Calculated change in volume per atom, substitution energy and maximum gap near the Fermi level for point defects in crystals that contain oxygen

For 12 point defects in crystals that contain oxygen, the table reports the change in volume per atom, substitution energy and maximum gap near the Fermi level. These are calculated values: VASP was used with LDA throughout.

| crystal | crystal structure | defect | change in volume (%) | substitution energy (eV) | max. gap near the Fermi level (eV) |
|---|---|---|---|---|---|
| SrCaO2 | R-3m | As-doped, cell of 28 atoms | 5.84 | 7.71 | 1.594 |
| Si2GeO6 | C2 | In-doped, cell of 36 atoms | 2.85 | 3.74 | 4.270 |
| Ba2SrSn3O9 | P-3m1 | Cl-doped, cell of 30 atoms | 5.98 | 3.19 | 0.612 |
| ScIn3O6 | R3 | Cd-doped, cell of 40 atoms | 0.43 | 3.18 | 2.118 |
| RbLiO | P6_3/mmc | Ni-doped, cell of 24 atoms | 0.70 | 2.79 | 0.525 |
| SnSiO4 | Cmmm | In-doped, cell of 24 atoms | 1.35 | 2.10 | 2.458 |
| SiGeO4 | Cmmm | B-doped, cell of 24 atoms | −0.44 | 1.81 | 3.559 |
| SiO2 | P4_2/mnm | Al-doped, cell of 24 atoms | 1.68 | 1.11 | 5.694 |
| MgZn2CdO4 | Pm | In-doped, cell of 32 atoms | 0.34 | −0.66 | 0.677 |
| GaIn3O6 | R3 | Si-doped, cell of 40 atoms | −0.51 | −1.33 | 1.416 |
| GeO2 | P4_2/mnm | Al-doped, cell of 24 atoms | −0.22 | −1.98 | 2.284 |
| MgZn5O6 | R3 | Al-doped, cell of 48 atoms | 0.06 | −2.99 | 1.199 |

The maximum gap near the Fermi level does not follow the substitution energy in any clear way here. For the 4 crystals in the table that contain silicon, the maximum gap near the Fermi level averages 3.995 eV, while the remaining crystals average 1.303 eV. The largest maximum gap near the Fermi level in the table belongs to Al-doped SiO2, at 5.694 eV. The smallest belongs to Ni-doped RbLiO, at 0.525 eV.